The 16 crystals of three elements in the following table are characterised by their density and mean nearest-neighbour distance, each value being the result of a calculation with PBEsol in VASP.

| crystal | density (g/cm³) | mean nearest-neighbour distance (Å) |
|---|---|---|
| SnSe2O6 (P2_1/c) | 4.568 | 1.761 |
| HfGe2N4 (P2_1/m) | 6.626 | 1.875 |
| Hf3WO8 (Pmmm) | 11.313 | 2.149 |
| La3TaO7 (C222_1) | 7.200 | 2.152 |
| MoSeO (P4/nmm) | 7.095 | 2.281 |
| Al4CoNi2 (R-3m) | 5.269 | 2.422 |
| Al2Cu5Ag (R-3m) | 7.797 | 2.484 |
| TiCo2Ni (P4/mmm) | 8.360 | 2.506 |
| Pd3TeSe5 (P31m) | 7.735 | 2.534 |
| Co2CuPt (P2/m) | 12.977 | 2.545 |
| ZnHg3Se4 (P3m1) | 7.466 | 2.581 |
| Pt2SeS (P-6m2) | 12.034 | 2.587 |
| ScPt2W (Amm2) | 15.862 | 2.673 |
| Al6Sb5As (P-62m) | 5.255 | 2.723 |
| Rb3CrBr6 (I4/mmm) | 3.361 | 2.737 |
| BaMn2Bi2 (I4/mmm) | 8.133 | 2.935 |

As far as this set of crystals is concerned, the density gives no clear indication of the mean nearest-neighbour distance. Among the 3 crystals that contain platinum, the density is 13.624 g/cm³ on average, while the remaining crystals give a mean of 6.937 g/cm³. Among these crystals the density is highest for ScPt2W, at 15.862 g/cm³, and lowest for Rb3CrBr6, at 3.361 g/cm³.